### Calculated transverse speed of sound, elastic constant C12 and effective electron mass for crystals that contain copper

What follows is a table of transverse speed of sound, elastic constant C12 and effective electron mass for 6 crystals that contain copper, computed with r2SCAN in GPAW.

```
crystal,structure,transverse speed of sound (km/s),C12 (GPa),electron mass (mₑ)
CuBr,rock salt,1.52,51.28,0.335
CuCl,zinc blende,1.43,54.21,0.269
Cu2HgI4,I-42m,1.22,19.22,0.246
Mg2AlCuSe4,I-42m,2.36,49.35,0.185
CuI,zinc blende,1.61,37.64,0.183
GaCuS2,I-42d,2.96,69.40,0.166
```

There is a tendency for a higher transverse speed of sound to go with a smaller effective electron mass. It is a tendency, not a strict rule. An example that does not fit is CuBr, whose transverse speed of sound of 1.52 km/s is higher than the 1.22 km/s of Cu2HgI4, while its effective electron mass, at 0.335 mₑ, is larger than the 0.246 mₑ of Cu2HgI4. The effective electron mass ranges from 0.166 mₑ for GaCuS2 up to 0.335 mₑ for CuBr.